For 7 crystals that contain titanium, the table gives the densities of states near the Fermi level as WC calculations in FLEUR yield them. The structures we use had previously been relaxed with a different method, PBE. The calculations play no part in the mean atomic mass, which the formula already gives.

| crystal | DOS within 0.2 eV of the Fermi level (states/eV per atom) | mean atomic mass (u) |
|---|---|---|
| TiTa2C3 (P-3m1) | 0.314 | 74 |
| Ti2VWSi4 (Pmm2) | 0.514 | 55 |
| HfTi2VSi4 (Pmmm) | 0.606 | 55 |
| TiAlNiCu (P4mm) | 0.844 | 49 |
| ZrTiN2 (P4/mmm) | 0.428 | 42 |
| Ti4VCN4 (R3m) | 0.464 | 31 |
| TiN (rock salt) | 0.422 | 31 |

We find no clear connection between the mean atomic mass and the density of states near the Fermi level among these crystals.